## Table of elastic constant C12 and effective electron mass for crystals of space group I-4 that contain oxygen

The table below lists the elastic constant C12 and effective electron mass of 15 crystals of space group I-4 that contain oxygen, calculated with PBEsol in the unnamed plane-wave code. It remains open, from calculations like these, whether each crystal can be made. Some of them exist only on paper.

```
crystal    C12 (GPa)  electron mass (mₑ)
LuYV2O8          130               2.472
Hf2SiGeO8        194               1.227
ZrHfGe2O8        176               0.830
BeSeO4           -11               0.768
NaAuRe2O8         21               0.710
BeTeO4            -9               0.666
LiPbBO4           49               0.593
AlPO4            -27               0.563
LiAgB2O4         106               0.548
HfZn4SiO8        112               0.335
Zn4SiGeO8        116               0.289
HfGe2SnO8        177               0.276
Zn4SiSnO8        107               0.256
Ga2CdO4           82               0.255
MgZn4O5          110               0.190
```

Knowing the elastic constant C12 of a crystal in this table gives little indication of its effective electron mass.